### Substitution energy and density of states near the Fermi level for a set of point defects in crystals that contain silicon

Calculated substitution energy and density of states near the Fermi level are tabulated for 13 point defects in crystals that contain silicon. Calculations were done with r2SCAN in VASP 6.6.1.

```
crystal      crystal structure                      defect  substitution energy (eV)  DOS within 0.4 eV of the Fermi level (states/eV per atom)
Si3Sn                     R-3m  Al-doped, cell of 32 atoms                    -0.138                                                       0.08
Si4GeC3                   Pmm2   N-doped, cell of 32 atoms                    -1.216                                                       0.08
Si2GeSnC2                 P3m1   N-doped, cell of 24 atoms                    -1.170                                                       0.09
WSi2                    I4/mmm  Nb-doped, cell of 48 atoms                     2.701                                                       0.14
Ta3SiGe5                    C2  Hf-doped, cell of 27 atoms                    -0.692                                                       0.29
MnCo2Si                Heusler  Sb-doped, cell of 32 atoms                     1.714                                                       0.29
TiTaSi4                   Amm2  Sc-doped, cell of 30 atoms                    -0.015                                                       0.35
Y2AlSi2                   Immm  As-doped, cell of 35 atoms                    -0.863                                                       0.37
TiPt3Si4                    Pm  Zn-doped, cell of 32 atoms                     0.242                                                       0.42
ThLaPt4Si4                Cmmm  Ga-doped, cell of 30 atoms                     0.113                                                       0.47
Ba5Si3                  P4/ncc  As-doped, cell of 32 atoms                    -1.615                                                       0.47
Hf2Ti5NbSi8               Pmm2   Y-doped, cell of 32 atoms                     0.091                                                       0.53
TiSi                      Cmmm  Sb-doped, cell of 32 atoms                     0.951                                                       0.58
```

The mean density of states near the Fermi level is 0.15 states/eV per atom for the 3 crystals that contain germanium and 0.37 states/eV per atom for all others. No clear relation between the substitution energy and the density of states near the Fermi level is seen in this table. The defects carry no charge. Atoms are exchanged with the pure elements in the energies given.